# Distance to the site's neighbours, change in volume per atom and maximum gap near the Fermi level of point defects in crystals that contain zinc

Calculated values of the distance to the site's neighbours, change in volume per atom and maximum gap near the Fermi level are reported for 7 point defects in crystals that contain zinc. All calculations were performed with GPAW 26.7.0 at the SCAN level.

```
crystal     crystal structure                                            defect  mean distance to neighbours (Å)  change in volume (%)  max. gap near the Fermi level (eV)
Zn2Al3GaO8               R-3m                        Cu-doped, cell of 28 atoms                             1.96                  0.02                                 2.7
Zn2SeS                  P-4m2   25% Al, +0.5% biaxial strain in the (001) plane                             2.36                  2.23                                 2.2
ZnSe                 wurtzite  16.7% Cu, +2% biaxial strain in the (0001) plane                             2.42                 -0.58                                 1.5
MgZn3O4                    Pm                                           12.5% N                             1.95                 -0.21                                 1.2
MgZnCd2Te4                I-4                                            25% Bi                             2.80                  1.04                                 0.9
NaZnAs                 P4/nmm  25% Te, +2.25% biaxial strain in the (001) plane                             2.82                  2.64                                 0.8
Zn2TeS                   P3m1                                            25% Al                             2.68                  2.79                                 0.6
```

The upper end of the maximum gap near the Fermi level range is occupied by Cu-doped Zn2Al3GaO8 (2.7 eV) and the lower end by Zn2TeS with 25% Al (0.6 eV). A broad inverse correlation between distance to the site's neighbours and maximum gap near the Fermi level is observed, with a larger distance to the site's neighbours mostly going together with a smaller maximum gap near the Fermi level. This tendency is not followed by Zn2SeS with 25% Al and MgZn3O4 with 12.5% N. Although the distance to the site's neighbours of Zn2SeS with 25% Al is larger (2.36 Å against 1.95 Å), its maximum gap near the Fermi level of 2.2 eV is larger than the 1.2 eV of MgZn3O4 with 12.5% N. Although the distances to the site's neighbours of Cu-doped Zn2Al3GaO8 and MgZn3O4 with 12.5% N are almost equal, at 1.96 Å and 1.95 Å, their maximum gaps near the Fermi level differ markedly, at 2.7 eV and 1.2 eV.